# Calculated mean nearest-neighbour distance and density of states near the Fermi level of crystals of space group P4mm that contain tin

The table lists the calculated mean nearest-neighbour distance and density of states near the Fermi level of 11 crystals of space group P4mm that contain tin, obtained at the r2SCAN level with VASP 6.6.1.

| crystal | mean nearest-neighbour distance (Å) | DOS within 0.2 eV of the Fermi level (states/eV per atom) |
|---|---|---|
| NbSnPb2O6 | 2.088 | 0.14 |
| HgSn2Pb2Te5 | 3.099 | 0.27 |
| In4Au3Sn | 3.013 | 0.32 |
| In3Cu3Sn2 | 2.870 | 0.38 |
| Cu3Sn2Bi3 | 2.936 | 0.46 |
| BaSn2AsP | 2.799 | 0.49 |
| Mn2AlGaSn2 | 2.692 | 0.50 |
| Ni3Ag3Sn2 | 2.657 | 0.54 |
| Ca4SnBi | 3.212 | 0.69 |
| MnCr3GaSn | 2.485 | 0.79 |
| KSnO3 | 2.153 | 0.99 |

The mean nearest-neighbour distance ranged from 2.088 Å for NbSnPb2O6 to 3.212 Å for Ca4SnBi. In this table, the density of states near the Fermi level and the mean nearest-neighbour distance showed no clear relation to each other.